None of the values in this table are measured. The minimum direct gaps of these 16 crystals of space group P4/mmm that contain oxygen come from LAK calculations carried out in VASP. The crystal structures were relaxed beforehand with a different method, PBE. Do not confuse the mean atomic mass with the calculated values. It is taken from the formula.

```
crystal     minimum direct gap (eV)  mean atomic mass (u)
La2ScAlO6                     3.513                  44.6
Ba2CaHf3O9                    4.687                  66.3
BaCaZr2O6                     4.261                  45.6
Sr2ZrTiO6                     2.714                  41.0
AlBBi2O6                      1.522                  55.2
Sr2ZrSnO6                     3.756                  48.1
Zr2SnPbO6                     2.604                  60.4
Mg2SO                         4.045                  24.2
BaSrTi2O6                     2.549                  41.7
HfTiPb2O6                     2.201                  73.7
Ca2TiSnO6                     3.060                  34.3
Ba2CaTi3O9                    2.607                  40.2
SrTi2SnO6                     2.083                  39.8
Ca2ZrTiO6                     2.594                  31.5
Ba2Hf3PbO9                    4.041                  77.4
LaAl2BiO6                     3.757                  49.8
```

The minimum direct gap and the mean atomic mass of these crystals do not follow each other in any clear way.